### Crystals of three elements: effective electron masses

Calculated values of effective electron masses for 9 crystals of three elements follow. Method: PBE, program: VASP. Geometry relaxation was done separately, with r2SCAN. The column of mean atomic mass was taken from the formulas, not computed.

| crystal | structure | electron mass (mₑ) | mean atomic mass (u) |
|---|---|---|---|
| GeSn5N8 | Pm | 0.1 | 56 |
| Hf2Pb3O7 | I4/mmm | 0.4 | 91 |
| Zr2Pb3O7 | I4/mmm | 0.4 | 76 |
| Mg6ZnO7 | R-3m | 0.4 | 23 |
| Si2GeO6 | C222 | 0.5 | 25 |
| BaTiO3 | cubic perovskite | 0.6 | 47 |
| Ti2Pb3O7 | I4/mmm | 0.7 | 69 |
| Zr4HfO10 | R-3m | 0.9 | 47 |
| SrAu2O4 | I4_1/a | 2.3 | 78 |

The effective electron mass is largest for SrAu2O4 at 2.3 mₑ and smallest for GeSn5N8 at 0.1 mₑ. In this set, effective electron mass shows no clear dependence on mean atomic mass.